### Crystals of space group R3m: calculated isotopically pure lattice thermal conductivity at 300 K and volume per atom

The isotopically pure lattice thermal conductivity at 300 K and volume per atom of 13 crystals of space group R3m are listed below. They were computed with VASP 6.6.1, using PBEsol.

<table>
<tr><th>crystal</th><th>lattice thermal conductivity at 300 K, single isotopes (W/(m K))</th><th>volume per atom (Å³)</th></tr>
<tr><td>AlGaBi2</td><td>12</td><td>31.860</td></tr>
<tr><td>Ga5SbAs3P</td><td>18</td><td>23.287</td></tr>
<tr><td>Al4Sb3P</td><td>20</td><td>26.973</td></tr>
<tr><td>YSc3InN5</td><td>10</td><td>12.075</td></tr>
<tr><td>AlInAsP</td><td>32</td><td>24.077</td></tr>
<tr><td>Zn5TeSeS3</td><td>9</td><td>21.508</td></tr>
<tr><td>InSiP</td><td>33</td><td>23.448</td></tr>
<tr><td>AlBAsN</td><td>136</td><td>12.383</td></tr>
<tr><td>Al2In3Sb5</td><td>10</td><td>32.448</td></tr>
<tr><td>MgAlInO4</td><td>24</td><td>11.202</td></tr>
<tr><td>GaAlSb2</td><td>33</td><td>28.961</td></tr>
<tr><td>AlInP2</td><td>36</td><td>22.805</td></tr>
<tr><td>YScIn2N4</td><td>7</td><td>12.646</td></tr>
</table>

Of all crystals in the table, AlBAsN has the highest isotopically pure lattice thermal conductivity at 300 K, at 136 W/(m K). The lowest isotopically pure lattice thermal conductivity at 300 K belongs to YScIn2N4, at 7 W/(m K). For these crystals, the isotopically pure lattice thermal conductivity at 300 K and the volume per atom appear unrelated. If only the 3 crystals that contain arsenic are counted, the mean isotopically pure lattice thermal conductivity at 300 K is 62 W/(m K). The other crystals give a mean of 19 W/(m K).